The following table gives calculated change in volume per atom, maximum gap near the Fermi level and distance to the site's neighbours for 7 aluminium-doped crystals. The calculations used r2SCAN and were carried out in the unnamed plane-wave code.

\begin{tabular}{lrrrrr}
\hline
crystal & crystal structure & defect & change in volume (\%) & max. gap near the Fermi level (eV) & mean distance to neighbours (Å) \\
\hline
Cs2PtI6 & Fm-3m & Al-doped, cell of 36 atoms & -0.6 & 0.7 & 2.778 \\
CdTe & P3\_121 & Al-doped, cell of 24 atoms & -0.4 & 0.6 & 2.721 \\
Mg2AsI & P3m1 & Al-doped, −0.75\% biaxial strain in the (0001) plane, cell of 36 atoms & 0.6 & 1.4 & 2.420 \\
Zn2SeS & R3m & Al-doped, cell of 28 atoms & 1.9 & 2.0 & 2.346 \\
HfSiC2 & P3m1 & Al-doped, cell of 32 atoms & 0.9 & 1.2 & 2.057 \\
CdO & P4\_2/mnm & Al-doped, cell of 32 atoms & -2.8 & 0.3 & 1.797 \\
GaAgO2 & Pna2\_1 & Al-doped, cell of 32 atoms & -0.9 & 0.8 & 1.764 \\
\hline
\end{tabular}

Of the crystals listed, Al-doped Zn2SeS has the largest maximum gap near the Fermi level (2.0 eV) and Al-doped CdO has the smallest maximum gap near the Fermi level (0.3 eV). Sorting by maximum gap near the Fermi level and by change in volume per atom gives broadly similar orders, since crystals with a larger maximum gap near the Fermi level tend to have a larger change in volume per atom. A counterexample: Al-doped GaAgO2 (maximum gap near the Fermi level 0.8 eV, change in volume per atom −0.9 %) and Al-doped CdTe (maximum gap near the Fermi level 0.6 eV, change in volume per atom −0.4 %). The maximum gap near the Fermi level of Al-doped GaAgO2 is larger, yet its change in volume per atom is smaller.